## Calculated mean nearest-neighbour distance, formation energy, density and density of states near the Fermi level of crystals of space group Pmmn

The table lists the mean nearest-neighbour distance, formation energy, density and density of states near the Fermi level of 9 crystals of space group Pmmn, calculated with PBEsol in VASP.

| crystal | mean nearest-neighbour distance (Å) | formation energy (eV/atom) | density (g/cm³) | DOS within 0.2 eV of the Fermi level (states/eV per atom) |
|---|---|---|---|---|
| OsB2 | 1.94 | -0.2277 | 12.889 | 0.203 |
| HfMoN2 | 2.18 | -1.2683 | 11.996 | 0.160 |
| NiPdSi2 | 2.37 | -0.5295 | 7.223 | 0.273 |
| FeNi | 2.44 | 0.0001 | 8.811 | 0.887 |
| AlCu3 | 2.56 | -0.2046 | 7.538 | 0.316 |
| Cu3Sb | 2.59 | 0.0599 | 9.022 | 0.280 |
| TiW | 2.62 | 0.2078 | 12.025 | 1.275 |
| Au3Bi | 2.87 | 0.0018 | 16.370 | 0.402 |
| NaCd | 3.14 | 0.0006 | 4.668 | 0.388 |

The formation energy ranges from -1.2683 eV/atom for HfMoN2 to 0.2078 eV/atom for TiW. The formation energy and the mean nearest-neighbour distance tend to rise together in this table. One departure from the trend concerns Cu3Sb and NaCd. The formation energy is 0.0599 eV/atom for Cu3Sb and 0.0006 eV/atom for NaCd, while the mean nearest-neighbour distance is 2.59 Å and 3.14 Å respectively, so the mean nearest-neighbour distance of Cu3Sb is smaller.